### Minimum direct gaps of crystals that contain palladium, calculated values

The table below gives the minimum direct gaps of 9 crystals that contain palladium, as calculated with WC in FLEUR MaX-R8.1. All structures used here were first relaxed with PBEsol. The mean atomic mass is not a result of the calculations. It follows directly from the chemical formula. The present calculations say nothing about whether each of these crystals can be made, and a number of them remain hypothetical.

```
crystal         structure  mean atomic mass (u)  minimum direct gap (eV)
Sr2PdTeO6            I4/m                    51                     1.19
PdP2                 C2/c                    56                     0.59
TiPdSi       half-Heusler                    61                     1.52
Cs2PdCl6            Fm-3m                    65                     1.44
ZrPdSi       half-Heusler                    75                     1.19
Cs2PdBr6            Fm-3m                    95                     0.66
Ti4PdPt3Ge4         P-43m                    98                     0.88
HfPdSi       half-Heusler                   104                     1.43
Ti4PdPt3Sn4         P-43m                   113                     0.75
```

For the crystals listed, knowledge of the minimum direct gap gives little indication of the mean atomic mass.